**Table of band gap and mean nearest-neighbour distance for single layers that contain sulfur**

Listed are 12 single layers that contain sulfur. For each, band gap and mean nearest-neighbour distance were calculated with PBE, using CP2K 2026.2.

| crystal | band gap (eV) | mean nearest-neighbour distance (Å) |
|---|---|---|
| HfSnSe2S2 | 0.000 | 2.5878 |
| Sn3Se2S4 | 1.024 | 2.6485 |
| Zr4TeSe4S3 | 0.433 | 2.6374 |
| NbGaSe2S2 | 0.189 | 2.4078 |
| Zr2Hf2Se5S3 | 0.681 | 2.6069 |
| In4Te2SeS | 0.979 | 2.7407 |
| NbRuS4 | 0.000 | 2.4064 |
| WMo2Se3S3 | 1.573 | 2.4584 |
| HfTaTe2S2 | 0.000 | 2.6147 |
| Sn4Te2SeS5 | 0.000 | 2.6877 |
| Ga2Te2S | 0.000 | 2.7138 |
| ZrHf2TeSe2S3 | 0.223 | 2.6123 |

For Zr2Hf2Se5S3 and HfTaTe2S2, mean nearest-neighbour distance is nearly the same, 2.6069 Å and 2.6147 Å. Band gap, at 0.681 eV and 0.000 eV, is clearly different. There is no evident relation between mean nearest-neighbour distance and band gap among these crystals.